The table lists the formation energy, bulk modulus, longitudinal speed of sound and Young's modulus of 7 crystals that contain germanium. All values were calculated with PBEsol in the unnamed plane-wave code.

| crystal | formation energy (eV/atom) | bulk modulus (GPa) | longitudinal speed of sound (km/s) | Young's modulus (GPa) |
|---|---|---|---|---|
| SrGeO3 (cubic perovskite) | −2.320 | 180.4 | 7.479 | 311 |
| GaCo3Ge2 (P6/mmm) | −0.308 | 174.2 | 6.078 | 237 |
| ZrTi3Ni4Ge4 (P-43m) | −0.757 | 157.6 | 6.296 | 225 |
| Si5Ge3 (Pmm2) | 0.010 | 84.3 | 6.736 | 141 |
| Ge11Pb3 (R3m) | 0.177 | 52.8 | 3.768 | 72 |
| Ge3Pb (P-4m2) | 0.191 | 51.1 | 3.636 | 68 |
| GeSn3Se8 (C2) | −0.255 | 13.9 | 2.224 | 20 |

For formation energy, Ge3Pb stands at the top with 0.191 eV/atom. SrGeO3 stands at the bottom with −2.320 eV/atom. The formation energy largely runs against the Young's modulus. Crystals with a higher Young's modulus mostly show a lower formation energy. Ge11Pb3 and GeSn3Se8 go against this trend. The Young's modulus of Ge11Pb3 is higher (72 GPa against 20 GPa). Yet its formation energy is higher: 0.177 eV/atom against −0.255 eV/atom.